Effective electron mass and band gap for a set of crystals of space group P4/mmm that contain oxygen

Calculated effective electron mass and band gap are given for 9 crystals of space group P4/mmm that contain oxygen, using WC as implemented in SIESTA 5.4.2. Geometry relaxation had been carried out with PBE before these calculations. The mean atomic mass is not a calculated result but follows from the formula.

| crystal | electron mass (mₑ) | band gap (eV) | mean atomic mass (u) |
|---|---|---|---|
| BaCaHf2O6 | 0.47 | 3.46 | 63.04 |
| Ba4Hf5PbO15 | 1.02 | 3.25 | 75.56 |
| Ba2ZrSnO6 | 0.38 | 2.67 | 58.06 |
| HfTiPb2O6 | 0.75 | 1.66 | 73.68 |
| Ba2TaGaO6 | 0.42 | 1.12 | 62.13 |
| Ba2ZrPbO6 | 0.28 | 0.93 | 66.91 |
| Ba2TaInO6 | 0.45 | 0.85 | 66.64 |
| BaCaSn2O6 | 0.14 | 0.54 | 51.08 |
| Ba2NbInO6 | 0.43 | 0.35 | 57.84 |

Effective electron masses range from 0.14 mₑ for BaCaSn2O6 to 1.02 mₑ for Ba4Hf5PbO15. A larger effective electron mass mostly goes with a higher mean atomic mass, though not in every case. For Ba2NbInO6 and Ba2ZrPbO6, the trend is reversed: 0.43 mₑ against 0.28 mₑ in effective electron mass, but 57.84 u against 66.91 u in mean atomic mass, so the mean atomic mass of Ba2NbInO6 is lower. On average, effective electron mass is 0.75 mₑ for the 3 crystals that contain hafnium and 0.35 mₑ for the rest.